### A table of surface energy and mean nearest-neighbour distance for films that contain thorium

Here are the surface energy and mean nearest-neighbour distance I calculated for 17 films that contain thorium, using PET-OMat-S as implemented in UPET 0.3.1.

```
crystal        crystal structure    film  surface energy (J/m²)  mean nearest-neighbour distance (Å)
ThCd2(11-20)              P6/mmm  10.0 Å                  0.856                                3.085
ThSbTe(100)               P4/nmm   6.6 Å                  0.765                                3.167
ThInNi(10-10)              P-62m  12.5 Å                  1.236                                2.798
Th3Ge2(101)               P4/mbm   5.5 Å                  1.342                                2.885
ThN(001)               rock salt  12.8 Å                  0.958                                2.499
ThAu2Si2(100)             I4/mmm   6.5 Å                  1.099                                2.611
ThRu2Ge2(100)             I4/mmm   8.5 Å                  1.731                                2.579
ThBi2(100)                P4/nmm  11.3 Å                  0.798                                3.231
ThHg2(11-20)            P6_3/mmc   4.8 Å                  0.793                                3.255
Th2Cu(101)                I4/mcm   8.9 Å                  1.062                                2.889
Th3Na(111)            Cu3Au type  14.3 Å                  0.756                                3.462
ThWB4(010)                  Cmmm   4.8 Å                  2.142                                2.047
ThSiO4(110)             I4_1/amd   7.6 Å                  1.046                                1.770
ThPd(001)                   Pnma  11.6 Å                  1.265                                2.898
ThAg2(11-20)              P6/mmm   9.6 Å                  1.086                                2.958
ThGaRh(10-10)              P-62m  18.4 Å                  1.269                                2.770
ThB12(001)                 Fm-3m   3.8 Å                  2.887                                1.750
```

The surface energy and the mean nearest-neighbour distance broadly run against each other here, so that a higher surface energy usually comes with a smaller mean nearest-neighbour distance. An example that does not follow the pattern is Th3Ge2(101), whose surface energy of 1.342 J/m² exceeds the 1.046 J/m² of ThSiO4(110), while the mean nearest-neighbour distance of Th3Ge2(101) (2.885 Å) is larger than that of ThSiO4(110) (1.770 Å). ThB12(001) comes out with the highest surface energy in the table (2.887 J/m²), and Th3Na(111) with the lowest surface energy (0.756 J/m²). Th2Cu(101) and ThSiO4(110) have nearly the same surface energy, 1.062 J/m² and 1.046 J/m², yet their mean nearest-neighbour distances differ clearly, at 2.889 Å and 1.770 Å.